Computed Debye temperature, Young's modulus and Poisson's ratio across crystals of space group C2/m

Below are the calculated Debye temperature, Young's modulus and Poisson's ratio of 19 crystals of space group C2/m. All values were obtained with PET-OMat-S+D3(BJ) in UPET.

| crystal | elastic Debye temperature (K) | Young's modulus (GPa) | Poisson's ratio |
|---|---|---|---|
| ScAl5N6 | 1077 | 460.1 | 0.212 |
| Sc6AlInN8 | 802 | 351.3 | 0.215 |
| ScAlInN3 | 699 | 320.1 | 0.244 |
| AlGaInN3 | 623 | 288.1 | 0.251 |
| Y2ScAlN4 | 667 | 280.4 | 0.246 |
| Y6ScGaN8 | 582 | 255.8 | 0.242 |
| Y2ScGaN4 | 568 | 233.7 | 0.277 |
| Na2GaCoO4 | 631 | 208.2 | 0.234 |
| Ca2TiMn2O8 | 559 | 150.8 | 0.308 |
| Ca2Ti2MnO8 | 542 | 139.5 | 0.320 |
| K2MgFeF6 | 419 | 77.1 | 0.279 |
| K2MgMnF6 | 403 | 70.8 | 0.289 |
| RbKLa2S4 | 267 | 58.3 | 0.255 |
| BaSe3 | 214 | 54.1 | 0.277 |
| K2MgSnF6 | 315 | 52.3 | 0.314 |
| RbKLa2Se4 | 217 | 50.4 | 0.256 |
| Sb2TeSe2 | 184 | 45.7 | 0.280 |
| Rb4PdPtC4 | 216 | 42.4 | 0.307 |
| Sb2TeSeS | 182 | 40.9 | 0.278 |

The highest Young's modulus in the table belongs to ScAl5N6, at 460.1 GPa. The lowest Young's modulus belongs to Sb2TeSeS, at 40.9 GPa. The Young's modulus and the Debye temperature generally rise together across the table. The tendency does not hold for Y6ScGaN8 and Na2GaCoO4. The Young's modulus of Y6ScGaN8 is higher, 255.8 GPa against 208.2 GPa, but its Debye temperature, 582 K, is lower than that of Na2GaCoO4, 631 K. Averaged over the 5 crystals that contain aluminium, the Young's modulus is 340.0 GPa, against 105.7 GPa for the rest. It is not clear from such calculations that all of these crystals can be made, and some of them are purely hypothetical.